Calculated band gaps of crystals that contain magnesium

The band gaps given here for 18 crystals that contain magnesium were calculated, with PBE as the method and CP2K as the code. Unlike the other columns, the mean atomic mass is simply worked out from the formula.

```json
[
  {"crystal": "MgCd3F8 (Immm)", "mean atomic mass (u)": 43, "band gap (eV)": 3.379},
  {"crystal": "MgTiO3 (C2/m)", "mean atomic mass (u)": 24, "band gap (eV)": 2.715},
  {"crystal": "MgGeO3 (C2/m)", "mean atomic mass (u)": 29, "band gap (eV)": 2.618},
  {"crystal": "Mg4ZrGeO8 (C2/m)", "mean atomic mass (u)": 28, "band gap (eV)": 2.560},
  {"crystal": "Mg8SeS7 (P3m1)", "mean atomic mass (u)": 31, "band gap (eV)": 2.468},
  {"crystal": "Mg3SeS2 (Immm)", "mean atomic mass (u)": 36, "band gap (eV)": 2.012},
  {"crystal": "Mg3SeS2 (P-3m1)", "mean atomic mass (u)": 36, "band gap (eV)": 1.799},
  {"crystal": "Mg3P2 (P-3m1)", "mean atomic mass (u)": 27, "band gap (eV)": 1.345},
  {"crystal": "MgCuW2O8 (P2)", "mean atomic mass (u)": 49, "band gap (eV)": 1.215},
  {"crystal": "MgRh2O4 (spinel)", "mean atomic mass (u)": 42, "band gap (eV)": 1.065},
  {"crystal": "MgHg3SeS3 (R3m)", "mean atomic mass (u)": 100, "band gap (eV)": 0.000},
  {"crystal": "MgAlSi4 (P2/m)", "mean atomic mass (u)": 27, "band gap (eV)": 0.000},
  {"crystal": "MgAg3 (Cmmm)", "mean atomic mass (u)": 87, "band gap (eV)": 0.000},
  {"crystal": "MgIrAs2 (R3m)", "mean atomic mass (u)": 92, "band gap (eV)": 0.000},
  {"crystal": "MgHgPb3Te5 (R3m)", "mean atomic mass (u)": 148, "band gap (eV)": 0.000},
  {"crystal": "Li2MgGe2Pb (R3m)", "mean atomic mass (u)": 65, "band gap (eV)": 0.000},
  {"crystal": "Mg3Ru2 (P4_132)", "mean atomic mass (u)": 55, "band gap (eV)": 0.000},
  {"crystal": "CaMg2HgTe4 (R3m)", "mean atomic mass (u)": 100, "band gap (eV)": 0.000}
]
```

As a rule, the band gap tends to be smaller where the mean atomic mass is higher. Against the tendency, the band gap of MgCd3F8 is larger than that of MgAlSi4 (3.379 eV against 0.000 eV), even though MgCd3F8 has the higher mean atomic mass (43 u against 27 u). Averaged over the 3 crystals that contain mercury, the band gap is 0.000 eV. For the rest it is 1.412 eV.